Calculations with RPBE in VASP gave the net spin moments per atom of the 13 crystals that contain cobalt listed here. Structural relaxation had been carried out earlier with a different method, PBE. The mean atomic mass was not a calculated result. It followed directly from the chemical formula.

| crystal | net moment per atom (μB) | mean atomic mass (u) |
|---|---|---|
| Fe7Co4Pt3 (P4/mmm) | 2.02 | 87 |
| SrCo2As2 (I4/mmm) | 0.21 | 71 |
| Fe2CoNi3Pt2 (C2/m) | 1.27 | 92 |
| MnFeCo2Ni4 (P-4m2) | 1.46 | 58 |
| AlCoIr2 (P-3m1) | 0.00 | 118 |
| LaCoO3 (R-3c) | 0.26 | 49 |
| AlCoRh2 (P-3m1) | 0.00 | 73 |
| AlCoCu2 (P-3m1) | 0.00 | 53 |
| Fe7Co4Ni3 (P4/mmm) | 2.00 | 57 |
| CoRh (WC type) | 1.27 | 81 |
| CoPd (P3m1) | 1.09 | 83 |
| TiCo6Si3Ge3 (P3m1) | 0.04 | 54 |
| AlCoRu2 (P-3m1) | 0.00 | 72 |

Although the net spin moment per atom of Fe7Co4Pt3 (2.02 μB) was close to that of Fe7Co4Ni3 (2.00 μB), the mean atomic mass differed markedly between them, 87 u against 57 u. The net spin moment per atom of a crystal here gave no useful indication of its mean atomic mass. For the 4 crystals that contain iron, the mean net spin moment per atom came to 1.69 μB. The remaining crystals averaged 0.32 μB.